Calculations with PBEsol in VASP gave the maximum atomic spin moment and substitution energy listed here for 10 zinc-doped crystals.

```
crystal,crystal structure,defect,max. spin moment of an atom (μB),substitution energy (eV)
Ni7Cu,Fm-3m,"Zn-doped, cell of 32 atoms",0.52,-0.45
Fe2Ni,Immm,"Zn-doped, cell of 27 atoms",2.55,0.10
Fe,bcc,"Zn-doped, cell of 32 atoms",2.15,0.33
MnCrAs,P4/nmm,"Zn-doped, cell of 24 atoms",2.81,0.62
Al2CoNi,P4/mmm,"Zn-doped, cell of 32 atoms",0.48,1.45
AlGaCl6,–,"Zn-doped, sheet, cell of 32 atoms",0.08,2.09
LiMgVO4,Cmcm,"Zn-doped, cell of 28 atoms",0.57,2.89
Ga2O3,R-3c,"Zn-doped, cell of 40 atoms",0.11,3.05
NaScO2,R-3m,"Zn-doped, +4.5% biaxial strain in the (0001) plane, cell of 28 atoms",0.30,3.25
LaAlO3,Imma,"Zn-doped, cell of 40 atoms",0.11,6.47
```

As a tendency, crystals with a larger maximum atomic spin moment showed a lower substitution energy. This did not hold for Zn-doped MnCrAs and Zn-doped Ni7Cu. Zn-doped MnCrAs had a larger maximum atomic spin moment (2.81 μB, against 0.52 μB for Zn-doped Ni7Cu), and yet its substitution energy was higher: 0.62 eV against -0.45 eV. The tendency also failed for Zn-doped NaScO2 and Zn-doped AlGaCl6. Here Zn-doped NaScO2 was the crystal with the larger maximum atomic spin moment, 0.30 μB compared with 0.08 μB, and still its substitution energy was higher than that of Zn-doped AlGaCl6: 3.25 eV against 2.09 eV. Taken as a group, the 4 crystals that contain oxygen averaged 3.92 eV in substitution energy, the remaining ones 0.69 eV. The lowest substitution energy in the table belonged to Zn-doped Ni7Cu (-0.45 eV), the highest to Zn-doped LaAlO3 (6.47 eV). Defect energies were for neutral defects, with atoms exchanged with the pure elements.